Crystals of four elements: formation energy and mean nearest-neighbour distance

This table holds calculated formation energy and mean nearest-neighbour distance for 10 crystals of four elements. The method was PET-OMAD-S, and the program was UPET 0.3.1.

| crystal | structure | formation energy (eV/atom) | mean nearest-neighbour distance (Å) |
|---|---|---|---|
| Y6ScInN8 | R-3m | -1.639 | 2.380 |
| YScIn2N4 | P4/mmm | -0.848 | 2.279 |
| Na2Bi2SeS3 | Imm2 | -0.733 | 2.809 |
| Li2CuAgS2 | P-6m2 | -0.600 | 2.508 |
| TiNbSiGe | Pmm2 | -0.488 | 2.603 |
| TaNb3Bi2As2 | Cm | -0.220 | 2.654 |
| AlIn2SbAs2 | Imm2 | -0.182 | 2.597 |
| TaAl2W3Mo2 | C2 | -0.130 | 2.552 |
| Al2GaInSb4 | Pmm2 | -0.102 | 2.673 |
| CdSiCS | P3m1 | 0.036 | 2.082 |

No clear link between mean nearest-neighbour distance and formation energy appears here.